What follows is a table of 11 crystals that contain scandium together with their band gaps. The values are not measured but calculated, using WC as implemented in FLEUR. Before these calculations were made, the structures had been relaxed with a different method, r2SCAN. Of the quantities in the table, only the mean atomic mass is not a calculated result, being given by the formula of each crystal.

```
crystal     structure  band gap (eV)  mean atomic mass (u)
Sc2PtIr        P4/mmm            0.0                 119.3
ScNbSi           Fmmm            0.0                  55.3
Sc2GeTe4        I-4m2            0.2                  96.1
Sc2GaN3        I4/mmm            0.4                  33.6
Y6ScInN8         P2/m            0.4                  50.3
ScInN2         P4/nmm            0.5                  46.9
ScInN2           C2/m            1.2                  46.9
Ba2ScTaO6        Pmm2            1.4                  59.7
Sc2Ga2InN5        R3m            1.5                  41.4
NaScS2           R-3m            1.6                  33.0
YScO3             R3c            4.5                  36.4
```

Comparing the mean atomic mass with the band gap, one finds that a higher mean atomic mass goes with a smaller band gap in most of the table. Compare Ba2ScTaO6 and Sc2GaN3. Although the mean atomic mass of Ba2ScTaO6 is higher (59.7 u against 33.6 u), its band gap (1.4 eV) is larger than the 0.4 eV of Sc2GaN3.